### Computed formation energy, volume per atom, Fermi velocity and density across crystals of space group P4/mmm

So far, 10 crystals of space group P4/mmm have been calculated with LDA in SIESTA, and their formation energy, volume per atom, Fermi velocity and density are listed in the table.

```
crystal  formation energy (eV/atom)  volume per atom (Å³)  mean Fermi velocity (×10⁵ m/s)  density (g/cm³)
InTlP2                       0.1968                 22.25                            8.62             7.11
InTlSb2                      0.0706                 27.37                            8.53             8.53
Ga2Cu                        0.0501                 15.69                           11.16             7.16
In2CoNi                     −0.0059                 14.37                            4.16            10.03
NbAlC2                      −0.0886                 10.26                            4.82             5.83
PtW                         −0.2194                 14.81                            4.88            21.25
IrW                         −0.3086                 14.50                            8.20            21.53
TaPd                        −0.3465                 15.31                            5.39            15.58
VRh                         −0.3801                 12.94                            4.57             9.87
NbRhIr2                     −0.6227                 14.25                            6.26            16.90
```

Ranked by Fermi velocity, Ga2Cu stands at the top with 11.16 ×10⁵ m/s and In2CoNi at the bottom with 4.16 ×10⁵ m/s. In general, the Fermi velocity is higher where the volume per atom is larger, with some exceptions.

The trend does not hold for InTlSb2 and Ga2Cu. Although InTlSb2 has the larger volume per atom (27.37 Å³ against 15.69 Å³), its Fermi velocity is lower: 8.53 ×10⁵ m/s against 11.16 ×10⁵ m/s. One more exception appears for In2CoNi and NbAlC2. Even though In2CoNi has the larger volume per atom, 14.37 Å³ versus 10.26 Å³ for NbAlC2, the Fermi velocity of In2CoNi is lower, with 4.16 ×10⁵ m/s versus 4.82 ×10⁵ m/s. With almost equal volumes per atom, 14.37 Å³ for In2CoNi and 14.50 Å³ for IrW, the two still differ in Fermi velocity: 4.16 ×10⁵ m/s against 8.20 ×10⁵ m/s.